The Debye temperature, maximum zone-centre phonon frequency without LO shift and basal-plane product of resistivity and mean free path of 8 crystals that contain tungsten were computed with PBEsol in the unnamed plane-wave code. The table collects the results.

```
crystal   structure  elastic Debye temperature (K)  max. phonon at Γ, no LO shift (cm⁻¹)  basal-plane product of resistivity and mean free path (×10⁻¹⁶ Ω m²)
TaNbRu3W       P4mm                          304.5                                 201.0                                                                 6.46
TiWN            R3m                          408.7                                 615.3                                                                10.45
RhW          P4/mmm                          439.0                                 184.5                                                                 7.28
TiWC          I-4m2                          454.5                                 812.9                                                                14.49
AlRh2W       P4/mmm                          475.4                                 345.2                                                                13.43
WSiGe        P4/nmm                          530.1                                 406.2                                                                49.55
TaW2C3        P-6m2                          592.8                                 723.4                                                                10.65
W2MoC3        P-6m2                          689.2                                 732.7                                                                19.39
```

Of all entries, W2MoC3 has the highest Debye temperature (689.2 K). TaNbRu3W has the lowest (304.5 K). The basal-plane product of resistivity and mean free path tends to be larger in crystals whose Debye temperature is higher. An exception is TaW2C3. Its Debye temperature is higher than that of TiWC (592.8 K against 454.5 K), but its basal-plane product of resistivity and mean free path is smaller: 10.65 ×10⁻¹⁶ Ω m² against 14.49 ×10⁻¹⁶ Ω m². Crystals that contain carbon (3 of them) have a mean Debye temperature of 578.8 K, compared with 431.5 K for the others.